# Crystals that contain germanium and their computed formation energy and density

For 11 crystals that contain germanium, we calculated formation energy and density with PBE as implemented in VASP, and the results are collected below.

| crystal | structure | formation energy (eV/atom) | density (g/cm³) |
|---|---|---|---|
| ZnGeO3 | C2/c | −1.55 | 4.9 |
| CdGe2SnO7 | C2 | −1.55 | 5.5 |
| Ge3SnO4 | Cmmm | −0.68 | 5.8 |
| PtRuSiGe | Pmc2_1 | −0.51 | 10.9 |
| Ni2Pd4SiGe2 | Pm | −0.48 | 9.2 |
| ZrTaSi2Ge2 | P2 | −0.41 | 8.0 |
| HfNbGe4 | F222 | −0.38 | 9.1 |
| BaSrAl7Ge | P4mm | −0.25 | 3.5 |
| Al13Co2Ge | Amm2 | −0.01 | 3.6 |
| Ge3Sn4 | C2/m | 0.18 | 6.4 |
| Mn6GePb | P4/mmm | 0.23 | 9.1 |

A mean formation energy of −1.26 eV/atom holds for the 3 crystals that contain oxygen, while the rest average −0.20 eV/atom. There is no obvious pattern linking the formation energy to the density in these results.